Calculated band gaps for crystals of space group Pmn2_1

Calculated values of band gaps for 8 crystals of space group Pmn2_1 follow. Method: LDA, program: GPAW. The calculations used structures previously relaxed with PBEsol. The mean atomic mass is derived from the composition alone, not from the calculations. Band gaps from LDA are usually smaller than measured ones.

```
crystal    band gap (eV)  mean atomic mass (u)
CdPbTe2            0.000                143.70
PtIrSi2            0.000                110.87
Cs4PF              0.000                 96.94
GaCd2AgS4          0.890                 66.33
AgAsF4             2.046                 43.13
CdSO4              3.149                 34.74
GaHO2              3.311                 25.68
ScHO2              4.285                 19.49
```

The mean atomic mass and the band gap tend to move in opposite directions across the table. 3 entries contain oxygen. Their band gap averages 3.582 eV, compared with 0.587 eV for the others.